Using MACE with MACE-MPA-0, the surface energy and mean nearest-neighbour distance were computed for 16 films that contain strontium. The table below summarises the results.

\begin{tabular}{lrrrr}
\hline
crystal & crystal structure & film & surface energy (J/m²) & mean nearest-neighbour distance (Å) \\
\hline
SrCo2As2(101) & I4/mmm & 11.1 Å & 0.940 & 2.47 \\
BaSrBi(100) & Imm2 & 10.3 Å & 0.276 & 3.51 \\
Sr2HfSnO6(100) & I4/m & 8.7 Å & 1.192 & 2.13 \\
SrPdAs(11-20) & P6\_3/mmc & 8.5 Å & 0.863 & 2.68 \\
Sr2Au2AsP(11-20) & P-6m2 & 11.0 Å & 0.757 & 2.73 \\
SrLi4N2(110) & I4\_1/amd & 6.7 Å & 1.371 & 1.99 \\
SrHfCO(11-20) & R3m & 6.9 Å & 1.030 & 2.18 \\
SrZrO3(001) & Pnma & 8.6 Å & 1.084 & 2.15 \\
Sr4As2O(100) & I4/mmm & 9.7 Å & 0.588 & 2.73 \\
SrPd2BiP(110) & I4mm & 6.6 Å & 0.621 & 2.62 \\
SrRuO3(001) & Pnma & 5.5 Å & 1.068 & 2.04 \\
SrTaNO2(010) & Pmc2\_1 & 5.7 Å & 0.989 & 2.03 \\
BaSrO2(11-20) & P-6m2 & 5.5 Å & 0.755 & 2.43 \\
Sr2NiMoO6(100) & I4/m & 5.6 Å & 0.881 & 1.97 \\
SrCaTe2(110) & P4/mmm & 9.7 Å & 0.297 & 3.22 \\
Sr2MgWO6(100) & I4/m & 11.1 Å & 1.248 & 2.04 \\
\hline
\end{tabular}

No crystal in the table exceeded BaSrBi(100) in mean nearest-neighbour distance (3.51 Å), and none fell below Sr2NiMoO6(100) (1.97 Å). The table showed a tendency for the surface energy to be lower in crystals where the mean nearest-neighbour distance was larger. One exception was Sr2HfSnO6(100), whose mean nearest-neighbour distance of 2.13 Å was larger than the 1.97 Å of Sr2NiMoO6(100), while its surface energy, 1.192 J/m², was higher than that of Sr2NiMoO6(100), 0.881 J/m². Another such case was found for SrZrO3(001) and SrTaNO2(010). Of the two, SrZrO3(001) had the larger mean nearest-neighbour distance, at 2.15 Å compared with 2.03 Å for SrTaNO2(010), but its surface energy was higher, at 1.084 J/m² against 0.989 J/m². The crystals SrLi4N2(110) and Sr2NiMoO6(100) had nearly the same mean nearest-neighbour distance (1.99 Å and 1.97 Å) but clearly different values of surface energy (1.371 J/m² and 0.881 J/m²).